**Surface energy and mean nearest-neighbour distance across films with (100) faces**

We run MACE-MPA-0 calculations in MACE on 12 films with (100) faces and collect their surface energy and mean nearest-neighbour distance in the table below.

```json
[
  {"crystal": "MnCoSi(100)", "crystal structure": "Pnma", "film": "5.6 Å", "surface energy (J/m²)": 2.22, "mean nearest-neighbour distance (Å)": 2.30},
  {"crystal": "Pt3W(100)", "crystal structure": "I4/mmm", "film": "7.8 Å", "surface energy (J/m²)": 2.11, "mean nearest-neighbour distance (Å)": 2.67},
  {"crystal": "NiSi(100)", "crystal structure": "Pnma", "film": "10.3 Å", "surface energy (J/m²)": 2.04, "mean nearest-neighbour distance (Å)": 2.29},
  {"crystal": "FeSe2(100)", "crystal structure": "Pnnm", "film": "7.0 Å", "surface energy (J/m²)": 1.16, "mean nearest-neighbour distance (Å)": 2.27},
  {"crystal": "ScHfTaO6(100)", "crystal structure": "P4_2nm", "film": "7.2 Å", "surface energy (J/m²)": 1.07, "mean nearest-neighbour distance (Å)": 1.97},
  {"crystal": "SrTiO3(100)", "crystal structure": "I4/mcm", "film": "8.2 Å", "surface energy (J/m²)": 0.96, "mean nearest-neighbour distance (Å)": 2.02},
  {"crystal": "HfTiO4(100)", "crystal structure": "P-42_1m", "film": "4.8 Å", "surface energy (J/m²)": 0.79, "mean nearest-neighbour distance (Å)": 1.87},
  {"crystal": "CaNiAgP2(100)", "crystal structure": "I-4m2", "film": "4.0 Å", "surface energy (J/m²)": 0.69, "mean nearest-neighbour distance (Å)": 2.46},
  {"crystal": "FePdAs2Se2(100)", "crystal structure": "P2_1", "film": "11.7 Å", "surface energy (J/m²)": 0.67, "mean nearest-neighbour distance (Å)": 2.39},
  {"crystal": "BaCuRuAs2(100)", "crystal structure": "I-4m2", "film": "4.1 Å", "surface energy (J/m²)": 0.63, "mean nearest-neighbour distance (Å)": 2.52},
  {"crystal": "LiGaS2(100)", "crystal structure": "Pna2_1", "film": "6.5 Å", "surface energy (J/m²)": 0.46, "mean nearest-neighbour distance (Å)": 2.25},
  {"crystal": "Tl2CdGeTe4(100)", "crystal structure": "I-42m", "film": "8.3 Å", "surface energy (J/m²)": 0.07, "mean nearest-neighbour distance (Å)": 2.88}
]
```

Knowing the surface energy of a crystal here tells us little about its mean nearest-neighbour distance. The surface energy runs from 0.07 J/m² for Tl2CdGeTe4(100) up to 2.22 J/m² for MnCoSi(100).